# Computed substitution energy, density of states near the Fermi level and distance to the site's neighbours of boron-doped crystals

The table below lists the substitution energy, density of states near the Fermi level and distance to the site's neighbours of 7 boron-doped crystals, all calculated with r2SCAN+D3(BJ)-ATM in the unnamed code.

```
crystal	crystal structure	defect	substitution energy (eV)	DOS within 0.4 eV of the Fermi level (states/eV per atom)	mean distance to neighbours (Å)
V2AlC	P6_3/mmc	B-doped, cell of 32 atoms	0.8	0.51	2.04
Nb2CN	P-6m2	B-doped, cell of 48 atoms	1.5	0.50	2.26
Ti2GaC	P6_3/mmc	B-doped, cell of 32 atoms	1.6	0.38	2.15
NbWSi2C4	P3m1	B-doped, cell of 32 atoms	0.6	0.33	2.09
HfTaC2	R-3m	B-doped, cell of 28 atoms	0.6	0.25	2.29
Si2GeSnC2	Imm2	B-doped, cell of 30 atoms	0.8	0.17	1.60
Si3Ge2C	Cm	B-doped, cell of 36 atoms	0.5	0.06	1.68
```

Of all the crystals listed, B-doped Ti2GaC has the highest substitution energy (1.6 eV) and B-doped Si3Ge2C the lowest (0.5 eV). As a rule, though not a strict one, the crystals with a higher substitution energy are also those with a higher density of states near the Fermi level.

The tendency does not always hold. For B-doped Ti2GaC the substitution energy is 1.6 eV, for B-doped V2AlC it is 0.8 eV. The density of states near the Fermi level of B-doped Ti2GaC is 0.38 states/eV per atom, which is lower than the 0.51 states/eV per atom of B-doped V2AlC. A second exception concerns B-doped Si2GeSnC2 and B-doped NbWSi2C4. B-doped Si2GeSnC2 has the higher substitution energy, 0.8 eV against 0.6 eV, yet its density of states near the Fermi level is lower than that of B-doped NbWSi2C4, 0.17 states/eV per atom against 0.33 states/eV per atom. Averaged over the 3 crystals that contain silicon, the substitution energy comes to 0.6 eV. For the remaining crystals the mean is 1.1 eV. We treat the defects as neutral, with energies for atoms exchanged with the pure elements.